**Table of ionisation energy, surface energy and band gap for films with (11-20) faces that contain nitrogen**

For 14 films with (11-20) faces that contain nitrogen, the ionisation energy, surface energy and band gap were calculated with PBEsol using Quantum ESPRESSO, and the results are given below.

```
crystal,crystal structure,film,ionisation energy (eV),surface energy (J/m²),band gap (eV)
InAlN2(11-20),R3m,4.9 Å,4.97,1.718,0.5
GaIn2N3(11-20),P3m1,3.4 Å,5.55,1.180,1.3
MgSiN2(11-20),R-3m,4.2 Å,3.99,2.807,0.4
AlGaAsN(11-20),R3m,5.3 Å,4.84,0.536,0.5
Y2ScAlN4(11-20),R3m,4.9 Å,3.31,2.521,0.3
In2AsN(11-20),P3m1,7.7 Å,4.93,0.278,0.4
GaInN2(11-20),P3m1,5.0 Å,5.33,1.511,0.6
AlBN2(11-20),R3m,5.7 Å,5.36,1.003,2.6
AlB3N4(11-20),P3m1,6.7 Å,5.42,1.118,2.3
AlBPN(11-20),R3m,9.5 Å,5.06,1.629,0.9
GaAlN2(11-20),P3m1,6.3 Å,5.91,2.101,2.3
GaInAsN(11-20),R3m,3.6 Å,5.26,0.084,1.3
Y3AlN4(11-20),R-3m,6.7 Å,3.05,1.859,1.1
AlGa2P2N(11-20),P3m1,7.3 Å,5.55,0.611,1.4
```

Across the table, the band gap tends to be larger in crystals whose ionisation energy is higher. The tendency does not hold for In2AsN(11-20) and Y3AlN4(11-20). Although the ionisation energy of In2AsN(11-20), 4.93 eV, is higher than that of Y3AlN4(11-20), 3.05 eV, its band gap of 0.4 eV is smaller than the 1.1 eV of Y3AlN4(11-20).